Calculated Debye temperature, elastic constant C12 and Young's modulus for crystals of space group R-3m

For 7 crystals of space group R-3m, Debye temperature, elastic constant C12 and Young's modulus were calculated with PET-OMAD-S, using UPET. The table gives the results.

```
crystal     elastic Debye temperature (K)  C12 (GPa)  Young's modulus (GPa)
KPb3                                106.7      11.89                     23
Sr2PI                               214.3      14.76                     45
BaTiF6                              321.6      40.36                     63
Mg2GaIn3O8                          457.1     104.78                    151
TaNbAs2                             250.7     115.34                    104
Zr3Hf4N7                            530.0     140.16                    368
ZrTaV2N4                            530.0     183.82                    280
```

Of all entries, ZrTaV2N4 shows the highest elastic constant C12 (183.82 GPa) and KPb3 the lowest (11.89 GPa). Young's modulus and elastic constant C12 tend to rise together. A higher Young's modulus usually comes with a higher elastic constant C12. Against the trend, Mg2GaIn3O8 has a higher Young's modulus than TaNbAs2, 151 GPa against 104 GPa, and an elastic constant C12 that is lower, 104.78 GPa against 115.34 GPa.